This table holds calculated density, transverse speed of sound, Young's modulus and longitudinal speed of sound for 7 crystals that contain iron. The method was r2SCAN, and the program was VASP.

```
crystal	structure	density (g/cm³)	transverse speed of sound (km/s)	Young's modulus (GPa)	longitudinal speed of sound (km/s)
MnFe	P4/mmm	9.045	4.3	418.22	7.7
FeF2	rutile	4.333	2.8	94.51	6.1
FeNi3	Cu3Au type	8.882	3.4	268.36	6.3
Fe3Ni	Fm-3m	8.115	3.3	233.11	6.2
FePt3	Cu3Au type	18.074	2.2	237.71	4.5
FeTe2	Pnnm	8.143	3.1	189.13	5.0
FeF2	P4_2/mnm	4.332	2.8	94.85	6.1
```

A higher Young's modulus usually goes with a higher density in this table. MnFe goes against this. Its Young's modulus is higher than that of FePt3 (418.22 GPa against 237.71 GPa). Yet its density is lower (9.045 g/cm³ against 18.074 g/cm³). The Young's modulus hardly separates Fe3Ni (233.11 GPa) from FePt3 (237.71 GPa). The density does, at 8.115 g/cm³ and 18.074 g/cm³.